Density of states near the Fermi level and defect formation energy of carbon vacancies

The following table contains calculated density of states near the Fermi level and defect formation energy for 12 carbon vacancies. All calculations used PBEsol and were run in the unnamed code.

| crystal | crystal structure | defect | DOS within 0.4 eV of the Fermi level (states/eV per atom) | defect formation energy (eV) |
|---|---|---|---|---|
| Zr3C2 | R-3c | C vacancy, cell of 29 atoms | 0.7 | 1.66 |
| Nb2C | CdI2 type | C vacancy, −1% biaxial strain in the (0001) plane, cell of 26 atoms | 0.6 | 1.26 |
| TaVC2 | P4/mmm | C vacancy (next to 4 Ta and 2 V), cell of 31 atoms | 0.5 | 0.54 |
| Ti3NbCN3 | R3m | C vacancy, cell of 31 atoms | 0.4 | 0.95 |
| TaNbC2 | Pmma | C vacancy (next to 4 Nb and 2 Ta), cell of 31 atoms | 0.4 | 0.10 |
| ZrHfCO | R3m | C vacancy, cell of 27 atoms | 0.4 | 2.98 |
| WMoSi4C6 | P3m1 | C vacancy (site 5 of 6), cell of 47 atoms | 0.3 | 1.58 |
| Hf3W3C5 | Cm | C vacancy (site 2 of 3), cell of 32 atoms | 0.3 | 1.09 |
| Hf3Ti3C2N4 | Cm | C vacancy (next to 4 Hf and 2 Ti), cell of 35 atoms | 0.3 | 1.41 |
| Zr2Ta5C7 | C2/m | C vacancy (site 2 of 4), cell of 27 atoms | 0.3 | 0.57 |
| Si9GeC2 | Cm | C vacancy (site 1 of 2), cell of 23 atoms | 0.2 | 0.13 |
| Si7Ge2SnC6 | Pm | C vacancy (site 5 of 6), cell of 31 atoms | 0.1 | 1.93 |

We find no consistent trend linking the defect formation energy to the density of states near the Fermi level among the entries listed. Across the table, the defect formation energy is highest for the C vacancy in ZrHfCO (2.98 eV) and lowest for the C vacancy in TaNbC2 (0.10 eV). A mean defect formation energy of 0.40 eV is found for the 3 crystals that contain tantalum, and a mean of 1.44 eV for all others.